**Calculated mean nearest-neighbour distance, band gap and ionisation energy for films that contain sulfur**

We calculated mean nearest-neighbour distance, band gap and ionisation energy for 10 films that contain sulfur. All values come from PBEsol calculations carried out in Quantum ESPRESSO 7.5.

```
crystal         crystal structure    film  mean nearest-neighbour distance (Å)  band gap (eV)  ionisation energy (eV)
Zn3SO2(110)                Cmc2_1  10.2 Å                                 2.00            1.7                   6.415
LiZnPS4(100)                  I-4   5.7 Å                                 2.11            2.7                   6.315
Zn2SeS(11-20)                 R3m   3.9 Å                                 2.28            2.6                   5.939
Zn3SeS2(100)                 Imm2   9.6 Å                                 2.30            2.2                   5.881
Zn3Se2S(100)               Cmc2_1  11.7 Å                                 2.34            2.1                   5.876
Cd2SeS(11-20)                P3m1  10.5 Å                                 2.52            1.5                   5.859
ZnCd2SeS2(010)               Imm2   6.1 Å                                 2.39            1.6                   5.510
MnHgSeS(11-20)               P3m1   6.2 Å                                 2.39            0.3                   4.925
La2S2O(010)                  Pnma   8.1 Å                                 2.49            2.2                   4.352
ZrS2(010)                  P2_1/c   9.5 Å                                 2.45            0.8                   4.142
```

Of all the entries, Cd2SeS(11-20) reaches the largest mean nearest-neighbour distance and Zn3SO2(110) the smallest, with 2.52 Å and 2.00 Å respectively. There is a general tendency for a higher ionisation energy to go with a smaller mean nearest-neighbour distance. The tendency does not hold for Cd2SeS(11-20) and MnHgSeS(11-20). Although the ionisation energy of Cd2SeS(11-20) is higher (5.859 eV compared with 4.925 eV), its mean nearest-neighbour distance of 2.52 Å is larger than the 2.39 Å of MnHgSeS(11-20).